Selected crystals of space group Pmm2 and their calculated band gaps

The following table presents the band gaps of 9 crystals of space group Pmm2, as calculated with WC using ABINIT. The atomic positions and cell shapes were taken from earlier relaxations carried out with PBEsol. Of the quantities listed, the mean atomic mass alone is taken from the formula and not from the calculations.

| crystal | mean atomic mass (u) | band gap (eV) |
|---|---|---|
| Zr2HfTiO8 | 44.73 | 2.363 |
| ZrTiPb2O6 | 64.95 | 2.314 |
| ZrHfPb2O6 | 78.01 | 2.144 |
| Ta2O5 | 63.13 | 1.995 |
| NaLiAg2Cl4 | 48.43 | 1.892 |
| Zr2HfSiO8 | 43.08 | 1.847 |
| NbAlPb2O6 | 63.03 | 1.510 |
| AlGaAsP | 50.65 | 1.120 |
| TiNbPb2O6 | 65.12 | 0.000 |

The band gap ranges from 0.000 eV for TiNbPb2O6 to 2.363 eV for Zr2HfTiO8. No evident connection between the mean atomic mass and the band gap can be discerned in these data. The crystals ZrTiPb2O6 and TiNbPb2O6 are almost equal in mean atomic mass (64.95 u and 65.12 u) but distinctly different in band gap (2.314 eV and 0.000 eV).